### Effective electron mass, band gap and effective hole mass of crystals of three elements

The table lists effective electron mass, band gap and effective hole mass for 9 crystals of three elements, calculated with PBE+SOC in SIESTA 5.4.2. Structures were relaxed beforehand with PBE.

```
crystal                    electron mass (mₑ)  band gap (eV)  hole mass (mₑ)
KScF4 (I-4m2)                            2.40           6.05             4.1
KAlF4 (I-4m2)                            0.60           6.36             4.1
SiPbO3 (cubic perovskite)                0.28           1.16             0.5
AlGa3O6 (Cm)                             0.26           2.34             3.6
GaB3P4 (P-43m)                           0.25           0.41             0.3
Be2Cd3S5 (R3m)                           0.20           1.75             0.5
Al4Sb3As (P-43m)                         0.17           0.66             0.1
Zn4SeS3 (R3m)                            0.15           1.57             0.4
Cd4SeS3 (R3m)                            0.10           0.70             0.3
```

For the 3 crystals that contain sulfur, the effective hole mass averages 0.4 mₑ. The remaining crystals average 2.1 mₑ. Crystals with a larger effective hole mass mostly have a larger band gap. Compared with Zn4SeS3, SiPbO3 has the larger effective hole mass (0.5 mₑ against 0.4 mₑ), yet its band gap of 1.16 eV is smaller than the 1.57 eV of Zn4SeS3.